My calculations with PBE in Quantum ESPRESSO 7.5 gave the density of states near the Fermi level and net spin moment per atom of the 12 films that contain antimony shown in the table.

| crystal | crystal structure | film | DOS within 0.2 eV of the Fermi level (states/eV per atom) | net moment per atom (μB) |
|---|---|---|---|---|
| MnNiSb(110) | half-Heusler | 10.4 Å | 0.369 | 1.336 |
| MnPtSb(110) | half-Heusler | 11.0 Å | 0.415 | 1.354 |
| MnSb3P(110) | – | 8 Å, P at the surface | 0.479 | 0.693 |
| CrSb(10-10) | NiAs type | 13.9 Å | 0.514 | 1.448 |
| Cr3Sb2As(10-10) | – | 10 Å, As at the surface | 0.530 | 1.486 |
| MnSb4(110) | C2/m | 11.8 Å | 0.535 | 0.613 |
| TiFeSb4(100) | I422 | 13.3 Å | 0.590 | 0.361 |
| Cr3Sb2P(10-10) | – | 10 Å, P at the surface | 0.591 | 1.471 |
| Mn2BiSb(11-20) | P-6m2 | 8.4 Å | 0.597 | 1.757 |
| Mn2AlSb(100) | P2_1 | 14.8 Å | 0.694 | 1.248 |
| CaFe2SbP(101) | – | 7 Å, Sb at the surface | 0.780 | 0.395 |
| MnCoSb(110) | half-Heusler | 6.2 Å | 0.892 | 1.385 |

As far as this table shows, the net spin moment per atom does not follow the density of states near the Fermi level in any obvious way. Although the density of states near the Fermi level of TiFeSb4(100) (0.590 states/eV per atom) hardly differs from that of Mn2BiSb(11-20) (0.597 states/eV per atom), the net spin moment per atom is 0.361 μB in one case and 1.757 μB in the other. At the top of the range for density of states near the Fermi level is MnCoSb(110) with 0.892 states/eV per atom, and at the bottom is MnNiSb(110) with 0.369 states/eV per atom.